# Band gap and mean nearest-neighbour distance for crystals that contain gallium

The table lists the band gap and mean nearest-neighbour distance of 16 crystals that contain gallium, calculated with HSE12s in the unnamed code.

| crystal | structure | band gap (eV) | mean nearest-neighbour distance (Å) |
|---|---|---|---|
| BaGa2 | P6/mmm | 0.000 | 2.923 |
| BaGa3Pt | I4mm | 0.000 | 2.729 |
| SrGa3Pt | I4mm | 0.000 | 2.671 |
| LaGa3Pt | I4mm | 0.000 | 2.632 |
| GaCuTe2 | I-42d | 1.519 | 2.616 |
| GaCu7 | Fm-3m | 0.000 | 2.600 |
| MgGa3Pt | I4mm | 0.000 | 2.592 |
| Al4GaIr5 | P4/mmm | 0.000 | 2.582 |
| Ga2Cu2Te3S | C2 | 1.653 | 2.441 |
| GaCuTeS | Cc | 1.869 | 2.394 |
| Ga2Cu2TeS3 | C2 | 2.076 | 2.347 |
| GaWS4 | C2/m | 0.490 | 2.321 |
| AlGaW2S8 | Cm | 0.535 | 2.309 |
| GaCuS2 | I-42d | 2.469 | 2.299 |
| AlGaAg2O4 | R-3m | 2.686 | 1.985 |
| Ga4CN2O | I-42m | 2.921 | 1.946 |

The mean nearest-neighbour distance and the band gap tend to move in opposite directions: where the mean nearest-neighbour distance is larger, the band gap is usually smaller. An exception appears with GaCuTe2, whose mean nearest-neighbour distance of 2.616 Å exceeds that of Al4GaIr5 (2.582 Å). Its band gap, 1.519 eV, is nevertheless larger than that of Al4GaIr5, 0.000 eV. Ga2Cu2Te3S and GaWS4 also go against the trend: Ga2Cu2Te3S has the larger mean nearest-neighbour distance (2.441 Å against 2.321 Å), yet its band gap is larger than that of GaWS4 (1.653 eV against 0.490 eV). The largest mean nearest-neighbour distance in the table belongs to BaGa2 (2.923 Å), the smallest to Ga4CN2O (1.946 Å). Ga2Cu2TeS3 and GaWS4 have nearly the same mean nearest-neighbour distance (2.347 Å and 2.321 Å) but clearly different band gaps (2.076 eV and 0.490 eV).